## Volume per atom and density of crystals that contain zirconium: calculated values

This exercise uses calculated data for 10 crystals that contain zirconium. The table gives volume per atom and density, obtained with SevenNet-0 in SevenNet 0.13.0.

```
crystal            volume per atom (Å³)  density (g/cm³)
Zr2SiGeO8 (I-4)                  10.495            5.421
ZrHf2Cr3N6 (Amm2)                10.524            9.049
Li2ZrTeO6 (R3)                   11.160            4.891
ZrHf2TiO8 (I-42m)                11.186            7.720
Zr2HfTaO8 (P-4m2)                11.351            8.166
ZrZnNi4 (F-43m)                  12.988            8.339
PbZrO3 (Pbam)                    14.922            7.710
ZrRuSi (Pnma)                    16.376            7.449
ZrPdP2 (P4/nmm)                  16.382            6.579
ZrTiSi2 (P2_1/m)                 16.428            4.934
```

Look at the column for the density. Its largest entry, 9.049 g/cm³, is that of ZrHf2Cr3N6. Its smallest entry, 4.891 g/cm³, is that of Li2ZrTeO6. Sorting by the density does not put the volume per atom in any clear order. The two quantities appear unrelated here. The density follows from two numbers. One is the mean atomic mass in u. The other is the volume per atom in Å³. Their ratio, times 1.6605, gives the density in g/cm³. Not every crystal in this list may be possible to make. Calculations of this kind do not answer that question. Some exist only on paper.